# Results for point defects in crystals that contain sulfur: gap between filled and empty levels and maximum atomic spin moment

Here we collect gap between filled and empty levels and maximum atomic spin moment of 9 point defects in crystals that contain sulfur, each value calculated with HSE06@PBE using GPAW. We take structures that were relaxed beforehand with r2SCAN, not with the method of these calculations.

```json
[
  {"crystal": "Na2SO4", "crystal structure": "Fddd", "defect": "Pt-doped, cell of 28 atoms", "gap between filled and empty levels (eV)": 2.882, "max. spin moment of an atom (μB)": 0.75},
  {"crystal": "Na4SeSO8", "crystal structure": "F222", "defect": "N-doped, cell of 28 atoms", "gap between filled and empty levels (eV)": 2.716, "max. spin moment of an atom (μB)": 0.28},
  {"crystal": "SnS2", "crystal structure": "Fd-3m", "defect": "N-doped, cell of 24 atoms", "gap between filled and empty levels (eV)": 1.670, "max. spin moment of an atom (μB)": 0.28},
  {"crystal": "Ge2Se3S", "crystal structure": "C2", "defect": "8.33% As", "gap between filled and empty levels (eV)": 1.307, "max. spin moment of an atom (μB)": 0.28},
  {"crystal": "Mg3Se2S", "crystal structure": "I-4m2", "defect": "10% Sb", "gap between filled and empty levels (eV)": 1.158, "max. spin moment of an atom (μB)": 0.24},
  {"crystal": "AlGaS3", "crystal structure": "Cm", "defect": "Al vacancy (4-fold site), cell of 29 atoms", "gap between filled and empty levels (eV)": 1.049, "max. spin moment of an atom (μB)": 0.29},
  {"crystal": "Ag3AsS3", "crystal structure": "R3c", "defect": "25% Si", "gap between filled and empty levels (eV)": 1.022, "max. spin moment of an atom (μB)": 0.21},
  {"crystal": "MgCdSeS", "crystal structure": "Pmm2", "defect": "P-doped, cell of 32 atoms", "gap between filled and empty levels (eV)": 0.994, "max. spin moment of an atom (μB)": 0.22},
  {"crystal": "LiGaS2", "crystal structure": "Pna2_1", "defect": "Li-on-S antisite (site 1 of 2), cell of 32 atoms", "gap between filled and empty levels (eV)": 0.702, "max. spin moment of an atom (μB)": 0.15}
]
```

The table shows the maximum atomic spin moment mostly following the gap between filled and empty levels: larger gap between filled and empty levels, larger maximum atomic spin moment. Not every pair follows the pattern. For N-doped Na4SeSO8 and the Al vacancy in AlGaS3, the gaps between filled and empty levels are 2.716 eV and 1.049 eV, so N-doped Na4SeSO8 has the larger gap between filled and empty levels, yet the maximum atomic spin moments are 0.28 μB and 0.29 μB, and the maximum atomic spin moment of N-doped Na4SeSO8 is the smaller one. The gap between filled and empty levels spans from 0.702 eV for the Li-on-S antisite in LiGaS2 to 2.882 eV for Pt-doped Na2SO4.